Crystals of space group P4/mmm that contain oxygen, with band gaps

Calculated band gaps are tabulated for 13 crystals of space group P4/mmm that contain oxygen. Calculations were done with DD-r2SCANH in VASP. Relaxation of the structures was done earlier, with r2SCAN, a different method. The mean atomic mass is not a calculated result. It follows from the formula.

```
crystal    band gap (eV)  mean atomic mass (u)
HfSnPb2O6          4.025                 80.76
ZrHfPb2O6          3.832                 78.01
HfTiPb2O6          2.968                 73.68
ZrSnPb2O6          3.931                 72.03
ZrTiPb2O6          2.978                 64.95
Ba2ZrTiO6          3.671                 50.97
LaAl2BiO6          4.739                 49.78
Sr2ZrTiO6          3.819                 41.03
SrCaO2             6.298                 39.92
Ca2ZrTiO6          3.673                 31.52
Mg2ZrTiO6          2.512                 28.37
Mg5CdO6            4.298                 27.49
Mg5ZnO6            6.280                 23.57
```

At 6.298 eV, the band gap of SrCaO2 is the largest in the table. The smallest is that of Mg2ZrTiO6, at 2.512 eV. In this table, the mean atomic mass does not follow the band gap in any clear way. A mean band gap of 3.270 eV is found for the 6 crystals that contain titanium, against 4.772 eV for the rest.